## Crystals that contain bismuth: mean nearest-neighbour distance and density

For 10 crystals that contain bismuth, the mean nearest-neighbour distance and density were calculated in VASP 6.6.1 at the PBEsol level and are listed in the table. The column for mean atomic mass is taken from the formula of each crystal rather than calculated.

| crystal | structure | mean atomic mass (u) | mean nearest-neighbour distance (Å) | density (g/cm³) |
|---|---|---|---|---|
| BiPO4 | I4_1/a | 50.66 | 1.70 | 7.20 |
| AlGaBi2O6 | P-6m2 | 61.07 | 1.99 | 7.73 |
| Os2Bi2O7 | Fd-3m | 82.76 | 2.06 | 10.94 |
| CaFePbBiO6 | F-43m | 60.81 | 2.09 | 7.65 |
| Ba2VBiO6 | I4/m | 63.06 | 2.11 | 7.16 |
| AlGa3Bi3P | Pmm2 | 111.76 | 2.61 | 6.52 |
| TaBiTe4 | R-3m | 150.05 | 2.94 | 8.67 |
| MgBi | NiAs type | 116.64 | 3.04 | 7.04 |
| Bi2AsTe3 | P-3m1 | 145.95 | 3.07 | 8.09 |
| Bi4Te3 | C2/m | 174.10 | 3.09 | 8.56 |

The mean atomic mass mostly follows the mean nearest-neighbour distance. A crystal whose mean nearest-neighbour distance is larger usually also has a higher mean atomic mass. Compare CaFePbBiO6 and AlGaBi2O6: the mean nearest-neighbour distance of CaFePbBiO6 is larger (2.09 Å against 1.99 Å), while its mean atomic mass of 60.81 u is lower than the 61.07 u of AlGaBi2O6.